Crystals of three elements, calculated volume per atom and density

This table holds calculated volume per atom and density for 13 crystals of three elements. The calculations used rVV10 and were run in the unnamed plane-wave code. The mean atomic mass is not a calculated result. It follows from the formula.

| crystal | mean atomic mass (u) | volume per atom (Å³) | density (g/cm³) |
|---|---|---|---|
| Hf4Te7S (P3m1) | 136.6 | 30.6 | 7.4 |
| TaWS4 (R3m) | 82.2 | 19.2 | 7.1 |
| ZrSi3S8 (P2/m) | 36.0 | 19.8 | 3.0 |
| GeSnS3 (P2_1/c) | 57.5 | 25.2 | 3.8 |
| AlNiCu (Imma) | 49.7 | 12.9 | 6.4 |
| HfVSe4 (P-3m1) | 90.9 | 23.4 | 6.5 |
| ZrSi3S8 (P-3m1) | 36.0 | 19.9 | 3.0 |
| Ti4Te5S3 (Cm) | 77.1 | 25.3 | 5.1 |
| ZrSnTe4 (P2/m) | 120.1 | 33.1 | 6.0 |
| HfVS4 (P-3m1) | 59.6 | 20.4 | 4.9 |
| Zr4Te5S3 (Cm) | 91.6 | 28.8 | 5.3 |
| Zn3Sn5O8 (P4mm) | 57.4 | 17.4 | 5.5 |
| FeC5O5 (C2/c) | 17.8 | 15.2 | 2.0 |

Crystals with a higher mean atomic mass mostly have a higher density as well. An exception: Ti4Te5S3 has a higher mean atomic mass than AlNiCu (77.1 u against 49.7 u), yet its density of 5.1 g/cm³ is lower than the 6.4 g/cm³ of AlNiCu. Ti4Te5S3 is less dense than AlNiCu even though its atoms are heavier. This is because its atoms take up more room, at 25.3 Å³ per atom against 12.9 Å³. The 3 crystals that contain hafnium have a mean density of 6.3 g/cm³. The others have a mean of 4.7 g/cm³.